Crystals of space group P6_222: mean nearest-neighbour distance and density

Using UPET 0.3.1 at the PET-OMat-S level, the mean nearest-neighbour distance and density were obtained for 10 crystals of space group P6_222. They are listed below. Unlike the other columns, the mean atomic mass comes directly from the formula.

| crystal | mean nearest-neighbour distance (Å) | mean atomic mass (u) | density (g/cm³) |
|---|---|---|---|
| BeF2 | 1.5634 | 15.67 | 2.1 |
| GeS2 | 2.2619 | 45.58 | 2.5 |
| YAl2P | 2.5716 | 43.46 | 3.5 |
| GeSe2 | 2.4226 | 76.86 | 3.5 |
| LaPO4 | 1.7073 | 38.98 | 3.9 |
| NbAl2 | 2.7322 | 48.96 | 4.8 |
| TiGe2 | 2.6663 | 64.38 | 6.6 |
| WSn2 | 2.9337 | 140.42 | 11.7 |
| WC2 | 2.1675 | 69.29 | 12.9 |
| WPb2 | 3.0247 | 199.41 | 14.6 |

WPb2 has the largest mean nearest-neighbour distance in the table (3.0247 Å) and BeF2 the smallest (1.5634 Å). There is a general tendency for the mean nearest-neighbour distance to increase with the mean atomic mass. GeSe2 and NbAl2 go against this: GeSe2 has the higher mean atomic mass (76.86 u against 48.96 u), yet its mean nearest-neighbour distance is smaller (2.4226 Å against 2.7322 Å).